Here we present ionisation energy and minimum direct gap for 6 films that contain silicon, all calculated with LDA in SIESTA. We used structures previously relaxed at the PBEsol level.

| crystal | crystal structure | film | ionisation energy (eV) | minimum direct gap (eV) |
|---|---|---|---|---|
| CaAl2Si2(11-20) | P-3m1 | 8.3 Å | 3.8 | 0.81 |
| TiSiC2(11-20) | R3m | 9.5 Å | 4.2 | 0.91 |
| SiSn(010) | Amm2 | 16.9 Å, H-capped | 4.5 | 0.72 |
| NaSi2N3(110) | Cmc2_1 | 14.3 Å | 4.6 | 3.53 |
| In2Si2O7(110) | C2/m | 5.2 Å | 7.5 | 1.97 |
| SiGeO4(010) | P2_1/c | 4.3 Å | 8.8 | 3.07 |

As a general tendency, the ionisation energy is higher in crystals whose minimum direct gap is larger. CaAl2Si2(11-20) and SiSn(010) go against this trend: CaAl2Si2(11-20) has the larger minimum direct gap of the two (0.81 eV against 0.72 eV), yet its ionisation energy is lower (3.8 eV against 4.5 eV). Among these crystals, NaSi2N3(110) has the largest minimum direct gap (3.53 eV) and SiSn(010) the smallest (0.72 eV).